The 19 crystals of four elements in the table are listed with their transverse speed of sound, longitudinal speed of sound and bulk modulus. These were obtained from calculations with PBEsol in VASP.

| crystal | structure | transverse speed of sound (km/s) | longitudinal speed of sound (km/s) | bulk modulus (GPa) |
|---|---|---|---|---|
| Ta2WMoC4 | Pmm2 | 3.8 | 6.769 | 346 |
| ZrNb2MoN4 | P-3m1 | 4.8 | 8.316 | 315 |
| HfTi2CrN4 | Cmmm | 4.7 | 8.046 | 289 |
| ZrIr2MoSi2 | Pmc2_1 | 3.1 | 5.882 | 250 |
| TiAlRhRu | P4mm | 3.6 | 6.595 | 222 |
| Sc2GaIn3N6 | C2/m | 3.9 | 6.950 | 195 |
| YSc2AlN4 | Cm | 5.1 | 8.527 | 184 |
| TiAlCoAg | P4mm | 2.8 | 5.529 | 145 |
| MgV2ZnO6 | Amm2 | 3.0 | 6.951 | 124 |
| La2YCu3O6 | C2/m | 2.3 | 5.351 | 116 |
| InNi2AuBi | P3m1 | 1.8 | 3.710 | 115 |
| CuBSeS | P-4 | 3.4 | 6.131 | 113 |
| HfTiSi2S8 | I-4m2 | 3.5 | 6.380 | 93 |
| Ti2SnPbO6 | P4mm | 2.4 | 4.348 | 72 |
| CdSiSbAs | I2_12_12_1 | 2.3 | 4.219 | 58 |
| SrScGeH | P-6m2 | 2.7 | 4.753 | 54 |
| Na2YS2F | Cmmm | 3.1 | 5.686 | 54 |
| LiIn2CuTe4 | I-4 | 1.6 | 3.212 | 37 |
| Na3PN2O6 | Imm2 | 2.2 | 4.227 | 25 |

The bulk modulus and the longitudinal speed of sound tend to rise together. InNi2AuBi and Na2YS2F run against this tendency. InNi2AuBi has the higher bulk modulus, 115 GPa against 54 GPa, but its longitudinal speed of sound, 3.710 km/s, is lower than the 5.686 km/s of Na2YS2F. The highest bulk modulus belongs to Ta2WMoC4 (346 GPa), the lowest bulk modulus to Na3PN2O6 (25 GPa).